Results for films that contain magnesium: electron affinity, mean nearest-neighbour distance and band gap

The table lists electron affinity, mean nearest-neighbour distance and band gap for 10 films that contain magnesium, all calculated with PBEsol in VASP.

```
crystal           crystal structure    film  electron affinity (eV)  mean nearest-neighbour distance (Å)  band gap (eV)
Mg6SiGe2(001)                  Immm  20.2 Å                     3.8                               2.7291          0.204
MgHg4Te5(100)                 I-4m2   9.2 Å                     4.3                               2.7636          0.779
Mg3Zn2HgO6(100)                  C2   4.9 Å                     4.3                               1.9082          1.444
MgZnO2(11-20)                 P-6m2   3.5 Å                     3.3                               1.9342          1.562
MgGeO2(001)                    Pnma  10.1 Å                     3.7                               1.8948          1.755
MgCd3Se2S2(010)                  Cm   8.4 Å                     4.2                               2.4807          1.840
MgZnCd2S4(11-20)               P3m1   6.0 Å                     3.7                               2.3789          2.360
MgZn2Se3(11-20)                P3m1   4.1 Å                     3.4                               2.3881          2.479
MgS(001)                  rock salt   5.2 Å                     2.5                               2.5164          3.263
MgO(001)                  rock salt  12.6 Å                     1.6                               2.0992          3.712
```

A tendency showed between electron affinity and band gap: as one rose, the other mostly fell. The comparison of MgZnCd2S4(11-20) with MgZnO2(11-20) ran the other way. With 3.7 eV against 3.3 eV, MgZnCd2S4(11-20) had the larger electron affinity, yet its band gap of 2.360 eV was larger than the 1.562 eV of MgZnO2(11-20). Mg3Zn2HgO6(100) and Mg6SiGe2(001) were a further exception: Mg3Zn2HgO6(100) had the larger electron affinity (4.3 eV against 3.8 eV), yet its band gap was larger than that of Mg6SiGe2(001) (1.444 eV against 0.204 eV).